Calculated band gap and mean nearest-neighbour distance of single layers

The table below collects the band gap and mean nearest-neighbour distance of 7 single layers, all of which were calculated with GFN1-xTB in tblite 0.8.0.

```
crystal     band gap (eV)  mean nearest-neighbour distance (Å)
GeC                 2.380                               1.8917
TiMoS4              0.000                               2.4069
W3Se4S2             2.081                               2.4637
W2Mo2Se5S3          1.708                               2.4656
WMoSe3S             1.692                               2.4786
TaMo3Se8            0.000                               2.5536
Cu2IBr              3.586                               2.6018
```

The 4 crystals that contain molybdenum have a mean band gap of 0.850 eV, while the remaining ones have a mean of 2.682 eV. No clear relation between the mean nearest-neighbour distance and the band gap emerges from these results.